Computed densities of states near the Fermi level for crystals of two elements

The following table presents calculated values of the densities of states near the Fermi level for 11 crystals of two elements. The calculations were performed in CP2K with rev-vdW-DF2. Structural relaxation had been carried out beforehand with PBEsol, and the resulting structures were used without further change. The mean atomic mass listed in the table is not a result of the calculations but follows directly from the chemical formula.

| crystal | mean atomic mass (u) | DOS within 0.2 eV of the Fermi level (states/eV per atom) |
|---|---|---|
| LiAl (Fd-3m) | 17.0 | 0.166 |
| Ti2N (I4_1/amd) | 36.6 | 0.425 |
| CuO (P4_2/mmc) | 39.8 | 0.546 |
| YP (rock salt) | 59.9 | 0.107 |
| TaB2 (P6/mmm) | 67.5 | 0.334 |
| AlSb (I-4m2) | 74.4 | 0.386 |
| YRh (CsCl type) | 95.9 | 0.525 |
| ZnAu (NiAs type) | 131.2 | 0.250 |
| Pt2Si (P-62m) | 139.4 | 0.204 |
| Au8S (Immm) | 178.6 | 0.336 |
| TaW2 (Fmmm) | 182.9 | 0.443 |

The highest density of states near the Fermi level in the table belongs to CuO, at 0.546 states/eV per atom, while the lowest is that of YP, at 0.107 states/eV per atom. The mean atomic mass does not appear to follow the density of states near the Fermi level in any consistent way across this set of crystals. A similar density of states near the Fermi level, 0.334 states/eV per atom for TaB2 and 0.336 states/eV per atom for Au8S, does not imply a similar mean atomic mass: the values are 67.5 u and 178.6 u.